**Table of change in volume per atom, maximum atomic spin moment and gap between filled and empty levels: point defects in crystals that contain copper**

For 6 point defects in crystals that contain copper we have calculated the change in volume per atom, maximum atomic spin moment and gap between filled and empty levels with r2SCAN, and the runs were done in the unnamed code. The results are tabulated below.

```json
[
  {"crystal": "LaCuO2", "crystal structure": "R-3m", "defect": "25% Cd", "change in volume (%)": 3.4, "max. spin moment of an atom (μB)": 0.14, "gap between filled and empty levels (eV)": 0.00},
  {"crystal": "AlCuO2", "crystal structure": "P6_3/mmc", "defect": "Br-doped, cell of 32 atoms", "change in volume (%)": 6.3, "max. spin moment of an atom (μB)": 0.18, "gap between filled and empty levels (eV)": 0.00},
  {"crystal": "ZnCu2SiS4", "crystal structure": "Pmn2_1", "defect": "As-doped, cell of 32 atoms", "change in volume (%)": 1.1, "max. spin moment of an atom (μB)": 0.18, "gap between filled and empty levels (eV)": 0.04},
  {"crystal": "CuSbS2", "crystal structure": "Pnma", "defect": "Ru-doped, cell of 32 atoms", "change in volume (%)": -1.0, "max. spin moment of an atom (μB)": 0.62, "gap between filled and empty levels (eV)": 0.14},
  {"crystal": "In4CuAg3Te8", "crystal structure": "P-4", "defect": "Zr-doped, cell of 32 atoms", "change in volume (%)": 0.3, "max. spin moment of an atom (μB)": 0.57, "gap between filled and empty levels (eV)": 0.00},
  {"crystal": "InCuSe2", "crystal structure": "I-42d", "defect": "10% Ti", "change in volume (%)": -0.7, "max. spin moment of an atom (μB)": 0.78, "gap between filled and empty levels (eV)": 0.05}
]
```

By and large, the gap between filled and empty levels falls as the change in volume per atom rises. Crystals whose change in volume per atom is larger tend to have a gap between filled and empty levels that is smaller. As-doped ZnCu2SiS4 goes against this: its change in volume per atom is larger than that of Zr-doped In4CuAg3Te8 (1.1 % against 0.3 %), yet its gap between filled and empty levels is larger (0.04 eV against 0.00 eV).